PET-OMAD-S calculations in UPET supply the longitudinal speed of sound, estimated Vickers hardness, density and Debye temperature for the 10 crystals of space group Cm of this table.

```
crystal          longitudinal speed of sound (km/s)  estimated Vickers hardness (GPa)  density (g/cm³)  elastic Debye temperature (K)
Ge11C                                           4.9                               6.4             5.42                            337
Al3GaInSb5                                      4.1                               3.9             4.84                            246
AlGaIn3As3P2                                    4.6                               4.6             4.88                            285
In4BP5                                          5.1                               5.3             4.72                            324
Al2Ga2In4Sb3As5                                 4.1                               3.9             5.23                            244
Al2GaSbAs2                                      4.9                               5.2             4.42                            316
Al2In4PN5                                       6.0                               8.2             5.66                            418
AlGaIn2AsP3                                     5.1                               5.0             4.39                            320
AlGa2In3N6                                      6.4                              11.4             6.25                            489
Si5SnC6                                         9.7                              21.7             4.09                            871
```

The density does not follow the estimated Vickers hardness in any clear way here.